Mean nearest-neighbour distance and maximum atomic spin moment in single layers that contain chlorine

This table holds mean nearest-neighbour distance and maximum atomic spin moment of 11 single layers that contain chlorine. Each value is an r2SCAN result from VASP 6.6.1.

```
crystal,mean nearest-neighbour distance (Å),max. spin moment of an atom (μB)
V2Br3ClF2,2.23,1.93
TiCl3,2.42,0.89
Mg2Fe2I5BrCl2,2.67,3.53
MgFeI3Cl,2.70,3.52
MgFeI2BrCl,2.65,3.53
Cr2I2Br3Cl,2.51,3.09
CuCl2,2.28,0.55
V2Br3Cl3,2.44,2.00
Cr2IBr3Cl2,2.46,3.05
CoBrCl,2.49,2.62
FeCl2,2.46,3.61
```

- 2.70 Å for MgFeI3Cl is the largest mean nearest-neighbour distance listed. The smallest is 2.23 Å, for V2Br3ClF2.
- Mostly, the maximum atomic spin moment is larger in crystals whose mean nearest-neighbour distance is larger.
- MgFeI3Cl and FeCl2 go against this. MgFeI3Cl has the larger mean nearest-neighbour distance (2.70 Å against 2.46 Å), yet its maximum atomic spin moment is smaller: 3.52 μB against 3.61 μB.